# Computed density, density of states near the Fermi level and degree of spin polarisation near the Fermi level for crystals of space group R-3m that contain platinum

The table below lists the calculated density, density of states near the Fermi level and degree of spin polarisation near the Fermi level of 9 crystals of space group R-3m that contain platinum. All values were obtained with PBEsol in the unnamed code.

```json
[
  {"crystal": "Fe6CoPt", "density (g/cm³)": 10.4, "DOS within 0.2 eV of the Fermi level (states/eV per atom)": 0.7, "degree of spin polarisation (%)": 37.1},
  {"crystal": "Fe2Ni2Pt", "density (g/cm³)": 11.7, "DOS within 0.2 eV of the Fermi level (states/eV per atom)": 0.8, "degree of spin polarisation (%)": 56.0},
  {"crystal": "FeCo2Pt4", "density (g/cm³)": 16.7, "DOS within 0.2 eV of the Fermi level (states/eV per atom)": 1.0, "degree of spin polarisation (%)": 53.9},
  {"crystal": "CoPt", "density (g/cm³)": 16.1, "DOS within 0.2 eV of the Fermi level (states/eV per atom)": 1.0, "degree of spin polarisation (%)": 63.9},
  {"crystal": "FeNi2Pt2", "density (g/cm³)": 14.7, "DOS within 0.2 eV of the Fermi level (states/eV per atom)": 1.1, "degree of spin polarisation (%)": 47.4},
  {"crystal": "CoPd6Pt", "density (g/cm³)": 12.9, "DOS within 0.2 eV of the Fermi level (states/eV per atom)": 1.4, "degree of spin polarisation (%)": 29.6},
  {"crystal": "NiPt", "density (g/cm³)": 16.2, "DOS within 0.2 eV of the Fermi level (states/eV per atom)": 1.5, "degree of spin polarisation (%)": 64.7},
  {"crystal": "CoNi6Pt", "density (g/cm³)": 11.3, "DOS within 0.2 eV of the Fermi level (states/eV per atom)": 1.6, "degree of spin polarisation (%)": 62.2},
  {"crystal": "Ni6Pt", "density (g/cm³)": 11.5, "DOS within 0.2 eV of the Fermi level (states/eV per atom)": 1.6, "degree of spin polarisation (%)": 78.1}
]
```

The density ranges from 10.4 g/cm³ for Fe6CoPt up to 16.7 g/cm³ for FeCo2Pt4. No clear connection between the density and the degree of spin polarisation near the Fermi level emerges from these values. The density of Fe2Ni2Pt (11.7 g/cm³) is close to that of Ni6Pt (11.5 g/cm³), whereas their degree of spin polarisation near the Fermi level is clearly different (56.0 % and 78.1 %).